Calculated density and volume per atom for crystals that contain hafnium

This table gives the density and volume per atom of 12 crystals that contain hafnium. The values are results of calculations with PET-MAD-S 1.6 in UPET 0.3.1.

| crystal | structure | density (g/cm³) | volume per atom (Å³) |
|---|---|---|---|
| HfSiO4 | P6_3mc | 3.3 | 22.90 |
| Sr2Hf2TeO5 | I422 | 7.4 | 16.55 |
| K2Hf2O5 | Pnna | 6.3 | 15.00 |
| ZrHfGe2O6 | Pmm2 | 6.1 | 13.90 |
| HfNF | P-1 | 8.7 | 13.52 |
| HfSn3O8 | Pmmm | 7.5 | 12.20 |
| Hf2TiC2N | I4mm | 10.6 | 11.52 |
| HfNb3WC5 | R3m | 10.3 | 11.29 |
| MgHf3N4 | Pm-3m | 11.3 | 11.29 |
| HfNb2MoC4 | C2/m | 9.4 | 11.25 |
| HfTiMo2N4 | P2/m | 9.4 | 10.44 |
| HfRu2N3 | P-3m1 | 11.5 | 10.15 |

An inverse trend is visible. Crystals with a higher density mostly show a smaller volume per atom. Compare Hf2TiC2N and HfNb2MoC4. The density of Hf2TiC2N is higher, at 10.6 g/cm³ against 9.4 g/cm³. Yet its volume per atom is larger: 11.52 Å³ against 11.25 Å³. Hf2TiC2N is denser than HfNb2MoC4 despite a larger volume per atom. Its atoms weigh 73.8 u on average, whereas those of HfNb2MoC4 weigh 63.5 u. The greater mass explains the higher density. MgHf3N4 and HfTiMo2N4 also run against the tendency. With 11.3 g/cm³, the density of MgHf3N4 is higher than the 9.4 g/cm³ of HfTiMo2N4. The volume per atom of MgHf3N4, at 11.29 Å³, is larger than that of HfTiMo2N4, at 10.44 Å³. Why is MgHf3N4 denser than HfTiMo2N4, when its volume per atom is larger? The answer lies in the mean atomic mass, 77.0 u for MgHf3N4 and 59.3 u for HfTiMo2N4. Density is this mass divided by the volume per atom. Consider the 5 crystals that contain oxygen. Their mean density is 6.1 g/cm³. The remaining crystals average 10.2 g/cm³.